Listed here are 15 crystals of space group P321, each with its density and band gap as calculated in GPAW 26.7.0 at the PBEsol level.

```json
[
  {"crystal": "W2Mo4Si3C3", "density (g/cm³)": 9.781, "band gap (eV)": 0.0},
  {"crystal": "GeSnO4", "density (g/cm³)": 3.466, "band gap (eV)": 2.3},
  {"crystal": "TiGeO4", "density (g/cm³)": 2.628, "band gap (eV)": 3.6},
  {"crystal": "HfSiO4", "density (g/cm³)": 3.662, "band gap (eV)": 4.6},
  {"crystal": "TiSiO4", "density (g/cm³)": 2.041, "band gap (eV)": 3.6},
  {"crystal": "Cs3Sb2Cl9", "density (g/cm³)": 3.531, "band gap (eV)": 2.2},
  {"crystal": "HfGeO4", "density (g/cm³)": 4.069, "band gap (eV)": 3.7},
  {"crystal": "SiGeO4", "density (g/cm³)": 2.701, "band gap (eV)": 3.6},
  {"crystal": "TaNbC2", "density (g/cm³)": 10.394, "band gap (eV)": 0.0},
  {"crystal": "TaNbCN", "density (g/cm³)": 10.758, "band gap (eV)": 0.0},
  {"crystal": "InF3", "density (g/cm³)": 4.036, "band gap (eV)": 3.9},
  {"crystal": "NbAl10W", "density (g/cm³)": 4.845, "band gap (eV)": 0.0},
  {"crystal": "TaNbN2", "density (g/cm³)": 11.181, "band gap (eV)": 0.0},
  {"crystal": "SiCO4", "density (g/cm³)": 2.528, "band gap (eV)": 5.7},
  {"crystal": "SnSiO4", "density (g/cm³)": 2.965, "band gap (eV)": 2.3}
]
```

As a rule of thumb for this table, a higher density goes along with a smaller band gap, though not in every case. One exception to this is HfGeO4, which has a higher density than SnSiO4 (4.069 g/cm³ against 2.965 g/cm³), yet its band gap of 3.7 eV is larger than the 2.3 eV of SnSiO4. For the 3 crystals that contain tantalum, the density averages 10.778 g/cm³, whereas the other crystals come to 3.854 g/cm³ on average.